Calculated mean nearest-neighbour distances for crystals of space group P4/mmm that contain sulfur

Calculations with PBE in the unnamed plane-wave code give the mean nearest-neighbour distances shown here. The set holds 10 crystals of space group P4/mmm that contain sulfur. One column is different. The mean atomic mass comes from the formula, not from the calculations.

| crystal | mean atomic mass (u) | mean nearest-neighbour distance (Å) |
|---|---|---|
| Rb4Cd2CS2 | 71.4 | 3.00 |
| Sn2SeS | 87.1 | 2.98 |
| CdHgTeS | 118.2 | 2.91 |
| K4Cd2CS2 | 50.8 | 2.89 |
| SeS | 55.5 | 2.70 |
| Mg2SeS | 39.9 | 2.69 |
| LuScS2 | 71.0 | 2.65 |
| Na4Cd2CS2 | 43.7 | 2.63 |
| La2TiAlS6 | 54.5 | 2.53 |
| Li4Cd2CS2 | 36.5 | 2.33 |

The largest mean nearest-neighbour distance belongs to Rb4Cd2CS2 (3.00 Å). The smallest mean nearest-neighbour distance belongs to Li4Cd2CS2 (2.33 Å). As a rule, a larger mean nearest-neighbour distance goes with a higher mean atomic mass. Some crystals may not follow it. Take K4Cd2CS2 and LuScS2. K4Cd2CS2 has the larger mean nearest-neighbour distance, 2.89 Å against 2.65 Å. But its mean atomic mass is lower, 50.8 u against 71.0 u. Compare CdHgTeS with K4Cd2CS2. Their mean nearest-neighbour distance values, 2.91 Å and 2.89 Å, nearly match. Their mean atomic mass values, 118.2 u and 50.8 u, clearly do not.